Computed volume per atom and density for crystals that contain phosphorus

Using the unnamed code with PBE, we computed the volume per atom and density of 9 crystals that contain phosphorus, and the table reports the results. The mean atomic mass is given for reference and follows from the formula, not from the calculations.

\begin{tabular}{lrrrr}
\hline
crystal & structure & volume per atom (Å³) & density (g/cm³) & mean atomic mass (u) \\
\hline
Yb2OsP6 & Fm-3m & 17.64 & 7.555 & 80.2 \\
Zr2BiP2 & I4/mmm & 20.77 & 7.249 & 90.7 \\
InP & P6\_3/mmc & 21.66 & 5.590 & 72.9 \\
CdP & zinc blende & 25.77 & 4.620 & 71.7 \\
SbP5 & P6/mmm & 17.59 & 4.352 & 46.1 \\
Li2ZrP2 & I4/mmm & 14.81 & 3.746 & 33.4 \\
AlGa2P3 & P3m1 & 20.88 & 3.438 & 43.2 \\
ScBSbP3 & Cmmm & 23.48 & 3.188 & 45.1 \\
Al3BP2 & P4/mmm & 27.16 & 1.566 & 25.6 \\
\hline
\end{tabular}

The density ranges from 1.566 g/cm³ for Al3BP2 to 7.555 g/cm³ for Yb2OsP6. In general, the density is higher where the mean atomic mass is higher, with some exceptions.

Compared with Li2ZrP2, ScBSbP3 has a higher mean atomic mass (45.1 u versus 33.4 u) but a density that is lower (3.188 g/cm³ versus 3.746 g/cm³), contrary to the general tendency. The density of ScBSbP3 is below that of Li2ZrP2 even though the atoms of ScBSbP3 are heavier on average. This is explained by the volume per atom of 23.48 Å³ for ScBSbP3, compared with 14.81 Å³ for Li2ZrP2, since the density is the mean atomic mass over the volume per atom. PBE usually gives volumes slightly larger than measured ones, and so densities that are slightly too low.